Calculations with PET-MAD-S 1.6+D3(BJ) in UPET 0.3.1 give the elastic constant C12, elastic constant C11 and shear modulus listed below for 11 crystals that contain gallium.

| crystal | structure | C12 (GPa) | C11 (GPa) | shear modulus (GPa) |
|---|---|---|---|---|
| AlGaInN3 | P3m1 | 113.50 | 319 | 87.4 |
| Zn2GaCuS4 | I-42m | 65.69 | 104 | 32.7 |
| GaAlP2 | P3m1 | 54.80 | 154 | 49.4 |
| Li2GaInS4 | I-42m | 49.76 | 70 | 22.1 |
| GaAs | wurtzite | 43.41 | 126 | 40.8 |
| Al3Ga4As7 | R3m | 41.00 | 130 | 40.5 |
| GaSb | zinc blende | 38.44 | 77 | 28.9 |
| Ga3SbAsP | P3m1 | 37.42 | 119 | 38.7 |
| GaInS2 | R3m | 31.23 | 96 | 20.4 |
| Ga8Se7S | P3m1 | 27.66 | 102 | 20.5 |
| GaSe | P-6m2 | 27.00 | 100 | 19.5 |

The shear modulus broadly follows the elastic constant C12: where the elastic constant C12 is higher, the shear modulus is mostly higher too. One exception concerns Zn2GaCuS4 and GaAs. The elastic constant C12 is higher for Zn2GaCuS4 (65.69 GPa) than for GaAs (43.41 GPa), while the shear modulus of Zn2GaCuS4, at 32.7 GPa, is lower than that of GaAs, at 40.8 GPa. Of all crystals listed, AlGaInN3 has the highest elastic constant C12 (113.50 GPa), while GaSe has the lowest (27.00 GPa). Averaged over the 3 crystals that contain aluminium, the elastic constant C12 is 69.77 GPa. For the remaining crystals the mean is 40.08 GPa.